Below are the density of states near the Fermi level and Fermi velocity of 11 crystals of the CsCl type. The calculations used PBEsol as implemented in PySCF 2.15.1. All structures had been relaxed beforehand with r2SCAN. The mean atomic mass is not a calculated result. It follows directly from the formula.

| crystal | DOS within 0.2 eV of the Fermi level (states/eV per atom) | mean Fermi velocity (×10⁵ m/s) | mean atomic mass (u) |
|---|---|---|---|
| PbSe | 0.486 | 5.1 | 143.09 |
| SnTe | 0.698 | 7.6 | 123.16 |
| CdAg | 0.249 | 15.6 | 110.14 |
| SnSe | 0.523 | 7.0 | 98.84 |
| ZnAg | 0.242 | 14.2 | 86.62 |
| YAs | 0.600 | 3.7 | 81.91 |
| VRh | 1.434 | 3.1 | 76.93 |
| VRu | 1.517 | 3.3 | 76.01 |
| GeSe | 0.589 | 7.7 | 75.80 |
| AlRu | 0.772 | 5.7 | 64.03 |
| VCu | 1.064 | 2.2 | 57.24 |

The Fermi velocity and the density of states near the Fermi level tend to move in opposite directions: a higher Fermi velocity usually comes with a lower density of states near the Fermi level. SnTe and PbSe run counter to this tendency. The Fermi velocity of SnTe (7.6 ×10⁵ m/s) exceeds that of PbSe (5.1 ×10⁵ m/s), whereas the density of states near the Fermi level of SnTe (0.698 states/eV per atom) is higher than that of PbSe (0.486 states/eV per atom). VRu has the highest density of states near the Fermi level in the table, 1.517 states/eV per atom, and ZnAg has the lowest density of states near the Fermi level, 0.242 states/eV per atom. The density of states near the Fermi level decreases at every step of the series GeSe 0.589 states/eV per atom, SnSe 0.523 states/eV per atom, PbSe 0.486 states/eV per atom, where only one element changes down a group.